**Table of Poisson's ratio, longitudinal speed of sound, bulk modulus and minimum optical phonon frequency for crystals that contain nickel**

The table below gives the Poisson's ratio, longitudinal speed of sound, bulk modulus and minimum optical phonon frequency of 10 crystals that contain nickel, as calculated with PET-OMat-S in UPET.

```
crystal       structure  Poisson's ratio  longitudinal speed of sound (km/s)  bulk modulus (GPa)  min. optical phonon at Γ (cm⁻¹)
TiAl4Ni            Amm2             0.24                               7.088              111.43                              124
FeNi3S8             R-3             0.25                               6.473              110.50                              139
Hf3Co4Ni2Si6       Fmmm             0.29                               5.841              181.11                               87
NiRhRu2            P3m1             0.30                               5.977              250.31                              115
Co2Ni3O5           R-3m             0.30                               6.658              177.54                               95
Al3CdNi12        P4/mmm             0.32                               5.803              173.13                               79
TaNi6W            P-6m2             0.32                               5.407              235.63                               95
TiAlCoNi           Pmmm             0.33                               6.065              154.65                              137
NiCu2Ag          I4/mmm             0.36                               4.562              139.97                              138
NiPdPtSi6          Imm2             0.45                               4.926              135.66                               74
```

The highest longitudinal speed of sound in the table is found for TiAl4Ni (7.088 km/s), and the lowest for NiCu2Ag (4.562 km/s). Where the Poisson's ratio is higher, the longitudinal speed of sound is mostly lower. This does not hold for TiAlCoNi and Hf3Co4Ni2Si6. The Poisson's ratio of TiAlCoNi is higher (0.33 against 0.29), but its longitudinal speed of sound is higher, at 6.065 km/s against 5.841 km/s.